### Notes on crystals of space group P2/m: density and formation energy

Calculations with MACE-MPA-0 in MACE give the density and formation energy of 11 crystals of space group P2/m. The table collects the results.

```
crystal      density (g/cm³)  formation energy (eV/atom)
Pb6SeS5                  7.4                     -0.5472
Au2PdPt                 17.4                     -0.0107
Pd5PtSn8                 9.0                     -0.4493
La4Se3O3                 6.0                     -2.5885
CoCu                     8.9                      0.1476
ZnCu7                    8.6                     -0.0240
Mg3Sn3Se2S4              4.2                     -0.7757
ZrTa2Mo3C6              10.1                     -0.2952
Hg4Te2SeS                9.2                     -0.0169
PtIr3                   21.1                      0.2783
MnFe2Co2Ni7              8.5                     -0.0682
```

The density reaches its maximum for PtIr3 and its minimum for Mg3Sn3Se2S4. The two values are 21.1 g/cm³ and 4.2 g/cm³. On the whole, the formation energy is higher where the density is higher. This is a tendency, not a law. Not every pair follows this. ZrTa2Mo3C6 has a density of 10.1 g/cm³, and CoCu one of 8.9 g/cm³. The formation energy of ZrTa2Mo3C6 is lower, however, at -0.2952 eV/atom compared with 0.1476 eV/atom. Of the crystals listed, 3 contain platinum. Their mean density is 15.8 g/cm³. The mean for the remainder is 7.9 g/cm³.